# Point defects in crystals that contain magnesium with their computed gap between filled and empty levels and change in volume per atom

For 8 point defects in crystals that contain magnesium, the table gives the gap between filled and empty levels and change in volume per atom. These are calculated values, obtained with PBE in the unnamed code.

```
crystal     crystal structure                      defect  gap between filled and empty levels (eV)  change in volume (%)
MgZnSiGeO6                 R3  Sb-doped, cell of 40 atoms                                     0.000                 6.237
Mg4Zn3O7                 C2/m   N-doped, cell of 42 atoms                                     0.073                 0.206
MgZn5O6                    Cm  Cu-doped, cell of 36 atoms                                     0.000                -0.119
Mg3TeS2                  P3m1  Al-doped, cell of 24 atoms                                     0.000                -0.356
MgZn5S6                    Cm  Cu-doped, cell of 36 atoms                                     0.000                -0.569
Mg2As2O7                 C2/m  Si-doped, cell of 33 atoms                                     0.234                -1.069
MgSeO4                   Cmcm   S-doped, cell of 36 atoms                                     3.187                -1.470
MgHfSi2O7                  C2   B-doped, cell of 33 atoms                                     0.258                -1.869
```

Looking down the table, you will see that a smaller change in volume per atom mostly comes with a larger gap between filled and empty levels, although not in every case. Compare N-doped Mg4Zn3O7 with Cu-doped MgZn5S6. The gap between filled and empty levels is 0.073 eV for N-doped Mg4Zn3O7 and 0.000 eV for Cu-doped MgZn5S6, so N-doped Mg4Zn3O7 has the larger gap between filled and empty levels. Even so, its change in volume per atom is larger: 0.206 % against -0.569 %.